# Band gaps: results for crystals of space group I-42m

Calculations with PBEsol in GPAW gave band gaps for 9 crystals of space group I-42m, as tabulated below. All structures had been relaxed with r2SCAN before these calculations. The mean atomic mass needs no calculation. It is fixed by the formula.

```
crystal     mean atomic mass (u)  band gap (eV)
ZnCu2SiTe4                 91.37           0.21
BeAl2SiAs4                 48.84           1.10
ZnCu2GeSe4                 72.62           0.00
Cu2AgSbS4                  60.62           0.00
BeAl2SiN4                  18.39           3.30
Cu3SbSe4                   78.54           0.00
Cu2HgSiSe4                 83.96           0.00
Zr2InAgO6                  50.11           1.01
BeAl2SiP4                  26.87           1.25
```

Band gap decreases steadily down the group: BeAl2SiN4 3.30 eV, BeAl2SiP4 1.25 eV, BeAl2SiAs4 1.10 eV. Mean atomic mass generally runs against band gap: crystals whose band gap is larger mostly have a lower mean atomic mass. An exception: ZnCu2SiTe4 has a band gap of 0.21 eV against 0.00 eV for ZnCu2GeSe4, so the larger value, but a mean atomic mass of 91.37 u against 72.62 u, which is higher.